# Calculated volume per atom, Young's modulus and elastic constant C13 for crystals that contain carbon

We calculated volume per atom, Young's modulus and elastic constant C13 for 13 crystals that contain carbon with PBE, using GPAW 26.7.0, and put the results in the table below. The mean atomic mass follows directly from the chemical formula, so no calculation was needed for it.

```
crystal,volume per atom (Å³),Young's modulus (GPa),C13 (GPa),mean atomic mass (u)
CO2 (P4_12_12),7.8,295,57.69,14.67
Ta2VC3 (P-3m1),10.5,506,200.30,74.81
SiC (wurtzite),10.6,427,52.31,20.05
TiSi3C4 (P3m1),11.2,250,77.86,22.52
WSiC2 (P3m1),11.7,284,121.38,58.99
WSiC2 (P6_3mc),11.8,254,122.54,58.99
Hf2TaNbC4 (P4/mmm),11.9,497,111.00,84.86
TaSiC2 (P3m1),12.4,258,109.99,58.26
NbVC (P3m1),12.6,184,114.90,51.95
ZrSiC2 (P6_3mc),13.5,129,114.89,35.83
SiPbC2 (P3m1),14.4,228,47.36,64.83
Ga2CS (R3m),16.9,125,31.81,45.88
Ge3C (P6_3mc),17.8,118,44.64,57.48
```

Of all the crystals listed, Ta2VC3 comes out with the highest Young's modulus, 506 GPa, while Ge3C has the lowest, 118 GPa. Crystals with a larger volume per atom mostly have a lower Young's modulus. It doesn't hold for Hf2TaNbC4 compared with TiSi3C4. Its volume per atom is larger (11.9 Å³ against 11.2 Å³), yet its Young's modulus, at 497 GPa, is higher than that of TiSi3C4, at 250 GPa. If you only looked at volume per atom, you'd call WSiC2 (P3m1) (11.7 Å³) and Hf2TaNbC4 (11.9 Å³) alike. Their Young's modulus of 284 GPa and 497 GPa says otherwise.